Crystals that contain cadmium: Fermi velocity and transverse speed of sound

What follows is a table of Fermi velocity and transverse speed of sound for 10 crystals that contain cadmium, computed with r2SCAN in the unnamed plane-wave code.

| crystal | structure | mean Fermi velocity (×10⁵ m/s) | transverse speed of sound (km/s) |
|---|---|---|---|
| In2Cd | antifluorite | 13.62 | 0.94 |
| Cd3Cu | Cu3Au type | 12.52 | 1.32 |
| Cd2Ge | antifluorite | 9.62 | 1.43 |
| LiCd3 | Cu3Au type | 12.33 | 1.44 |
| Cd3Pd | Cu3Au type | 12.76 | 1.64 |
| LaCd | CsCl type | 2.99 | 1.67 |
| Cd3Ni | Cu3Au type | 9.28 | 1.75 |
| YCd3 | Fm-3m | 8.74 | 1.80 |
| CaCd | CsCl type | 7.88 | 2.15 |
| SrCdSi | P-6m2 | 4.34 | 2.58 |

The transverse speed of sound and the Fermi velocity mostly move in opposite directions here, with a higher transverse speed of sound usually meaning a lower Fermi velocity. Compare Cd3Pd with Cd2Ge: the transverse speed of sound is 1.64 km/s for Cd3Pd and 1.43 km/s for Cd2Ge, so Cd3Pd has the higher transverse speed of sound. Even so, its Fermi velocity of 12.76 ×10⁵ m/s is higher than the 9.62 ×10⁵ m/s of Cd2Ge. In2Cd has the highest Fermi velocity in the table, at 13.62 ×10⁵ m/s. The lowest Fermi velocity belongs to LaCd, at 2.99 ×10⁵ m/s.